# Crystals of two elements: elastic constant C44 and band gap

The table below lists the elastic constant C44 and band gap of 9 crystals of two elements, as calculated with PBE+D3(BJ) in GPAW 26.7.0.

| crystal | C44 (GPa) | band gap (eV) |
|---|---|---|
| CdSe (P3_221) | 16.8 | 0.458 |
| CdTe (zinc blende) | 18.7 | 0.750 |
| WSe2 (P6_3/mmc) | 23.8 | 0.853 |
| NaZn3 (Cu3Au type) | 25.4 | 0.000 |
| MgBr2 (R-3m) | 5.0 | 4.416 |
| GaSe (R3m) | 10.7 | 0.785 |
| PI3 (R-3) | 7.4 | 1.933 |
| TaS2 (CdI2 type) | 21.5 | 0.000 |
| GaSe (P6_3mc) | 9.8 | 0.817 |

Of the crystals in the table, NaZn3 has the highest elastic constant C44, at 25.4 GPa, and MgBr2 the lowest, at 5.0 GPa. On the whole, crystals with a larger band gap have a lower elastic constant C44. Consider, as a counterexample, WSe2 and CdSe. The band gap is 0.853 eV for WSe2 and 0.458 eV for CdSe, whereas the elastic constant C44 is 23.8 GPa and 16.8 GPa, so the elastic constant C44 of WSe2 is higher despite its larger band gap.